Formation energy and minimum direct gap for a set of crystals that contain gallium

I run PBEsol calculations in Quantum ESPRESSO for 14 crystals that contain gallium, and the table shows the resulting formation energy and minimum direct gap. I include the mean atomic mass for comparison, but it comes straight from the formula, not from the calculations.

| crystal | formation energy (eV/atom) | mean atomic mass (u) | minimum direct gap (eV) |
|---|---|---|---|
| Li3GaO3 (R32) | -1.6760 | 19.8 | 2.212 |
| Al6GaInN8 (C2/m) | -0.9615 | 28.7 | 3.084 |
| Sc4GaN5 (R3m) | -1.4704 | 32.0 | 2.518 |
| ScGaO3 (R3c) | -2.7509 | 32.5 | 3.979 |
| ScGaN2 (P-3m1) | -1.1186 | 35.7 | 0.939 |
| Al3Ga2In3N8 (Pm) | -0.6664 | 42.3 | 1.145 |
| AlGaIn2N4 (Cmmm) | -0.1508 | 47.8 | 0.698 |
| GaPbBO4 (Pnma) | -1.9699 | 50.2 | 3.259 |
| LaGaO3 (Pnma) | -2.7846 | 51.3 | 3.804 |
| Al2Ga4As3P3 (P3m1) | -0.3922 | 54.2 | 0.760 |
| YGa2In3N6 (Amm2) | -0.2314 | 54.7 | 0.379 |
| AlGa4As2P3 (R3m) | -0.3924 | 54.9 | 1.208 |
| KGaSe2 (I-42d) | -0.8980 | 66.7 | 1.727 |
| GaB2Sb3 (Cc) | 0.2893 | 76.1 | 0.804 |

As a rule, though not a strict one, a crystal with a higher formation energy has a smaller minimum direct gap. Against this tendency, Al6GaInN8 has a higher formation energy than Li3GaO3 (-0.9615 eV/atom against -1.6760 eV/atom) and yet a larger minimum direct gap (3.084 eV against 2.212 eV).